Below are elastic constant C44, transverse speed of sound and lattice parameter a of 6 crystals of space group P3m1. All values were calculated with r2SCAN+D4 using VASP.

```
crystal,C44 (GPa),transverse speed of sound (km/s),a (Å)
GaAlAs2,35.9,3.157,3.9854
GaAlSb2,26.5,2.589,4.3228
MgHgSe2,12.4,1.600,4.2850
Mg4Te3Se,12.2,1.950,4.4671
MgHgTe2,10.8,1.497,4.5968
MgHgO2,5.3,1.318,3.3544
```

Crystals with a higher transverse speed of sound mostly have a higher elastic constant C44 as well. Compare Mg4Te3Se with MgHgSe2: transverse speed of sound 1.950 km/s and 1.600 km/s, elastic constant C44 12.2 GPa and 12.4 GPa. Here the higher transverse speed of sound comes with the lower elastic constant C44.